## Overview of formation energy, maximum zone-centre phonon frequency without LO shift and minimum optical phonon frequency in crystals of two elements

The following 9 crystals of two elements were calculated with r2SCAN in the unnamed code. The table gives their formation energy, maximum zone-centre phonon frequency without LO shift and minimum optical phonon frequency.

| crystal | structure | formation energy (eV/atom) | max. phonon at Γ, no LO shift (cm⁻¹) | min. optical phonon at Γ (cm⁻¹) |
|---|---|---|---|---|
| V3Ni2 | I4/mmm | −0.16 | 314.9 | 114.8 |
| BaGa2 | P4/nmm | −0.52 | 173.8 | 73.4 |
| CuSn4 | Ccce | 0.13 | 150.2 | 36.1 |
| Ga2O3 | P6_3/mmc | −2.01 | 717.1 | 94.8 |
| La2O3 | R-3 | −3.58 | 542.1 | 96.9 |
| Si3Sb4 | P6_3/m | 0.42 | 345.1 | −118.1 |
| NbB2 | P6/mmm | −0.76 | 797.4 | 426.2 |
| Ta3W2 | Fmmm | −0.03 | 190.2 | 68.0 |
| ThBi2 | P4/nmm | −0.67 | 110.0 | 40.9 |

- Ranked by formation energy, the crystals largely fall in the reverse order in minimum optical phonon frequency, but the match is not exact.
- V3Ni2 is an exception to this: its formation energy is higher than that of Ga2O3 (−0.16 eV/atom against −2.01 eV/atom), yet its minimum optical phonon frequency is higher (114.8 cm⁻¹ against 94.8 cm⁻¹).
- Of the crystals in the table, Si3Sb4 has the highest formation energy, at 0.42 eV/atom, and La2O3 has the lowest formation energy, at −3.58 eV/atom.

The table reports imaginary phonon frequencies as negative values. A structure with one or more of these is not stable in this form.